Using the unnamed code and r2SCAN+D3(BJ), we determined the elastic constant C44, bulk modulus and shear modulus of 14 crystals of space group R3m. The table summarizes these results.

| crystal | C44 (GPa) | bulk modulus (GPa) | shear modulus (GPa) |
|---|---|---|---|
| CSO | 2.5 | 6.90 | 4 |
| In2TeSe | 9.2 | 23.97 | 14 |
| InSbTeSe2 | 10.8 | 34.70 | 16 |
| Al2TeSe | 8.1 | 27.04 | 17 |
| Ga2TeSe | 9.5 | 27.99 | 18 |
| ZnHgTeSe | 15.7 | 52.06 | 19 |
| Zn2Hg2TeSe2S | 16.6 | 56.22 | 19 |
| GaSe | 9.0 | 31.15 | 20 |
| ZnHgSeS | 18.2 | 61.75 | 20 |
| ScSbTeSe2 | 20.4 | 39.00 | 25 |
| In2AsP | 27.6 | 65.10 | 32 |
| Al2AsP | 42.6 | 85.22 | 48 |
| ZnGaIn3CdO8 | 51.8 | 159.55 | 56 |
| Sc3ZnGaCdO8 | 53.9 | 166.87 | 64 |

The highest elastic constant C44 in the table was found for Sc3ZnGaCdO8, at 53.9 GPa, and the lowest for CSO, at 2.5 GPa. In general, a higher bulk modulus went together with a higher elastic constant C44, although not in every case. Against this tendency, the bulk modulus of Zn2Hg2TeSe2S (56.22 GPa) exceeded that of ScSbTeSe2 (39.00 GPa), while the elastic constant C44 of Zn2Hg2TeSe2S, at 16.6 GPa, was lower than that of ScSbTeSe2, at 20.4 GPa. For the 9 crystals that contain selenium, the mean elastic constant C44 came to 13.1 GPa. For the remaining crystals it came to 35.7 GPa. The elastic constant C44 did not vary monotonically down the group in the series Al2TeSe 8.1 GPa, Ga2TeSe 9.5 GPa, In2TeSe 9.2 GPa.